## Results for films that contain bismuth: ionisation energy and electron affinity

Below are 6 films that contain bismuth with their ionisation energy and electron affinity. All values were calculated with r2SCAN+D4 in VASP. I should mention that the crystal structures were relaxed beforehand with PBEsol, not with the method used here.

```
crystal           crystal structure                     film  ionisation energy (eV)  electron affinity (eV)
BiSb3Te4Se2(010)                 Cm                    8.4 Å                    5.02                   4.098
NaBiSeS(11-20)                  R3m                    6.1 Å                    4.77                   3.888
Na3Bi(110)                        –  13 Å, Na at the surface                    3.49                   3.431
Bi2SeO2(101)                 I4/mmm                    3.7 Å                    5.26                   3.284
CdBiBrO2(010)                P2_1/m                    8.4 Å                    6.55                   3.234
EuMg2Bi2(0001)                P-3m1                   15.3 Å                    2.99                   2.928
```

The ionisation energy ranges from 2.99 eV for EuMg2Bi2(0001) up to 6.55 eV for CdBiBrO2(010). The electron affinity and the ionisation energy seem to vary quite independently of each other in these crystals.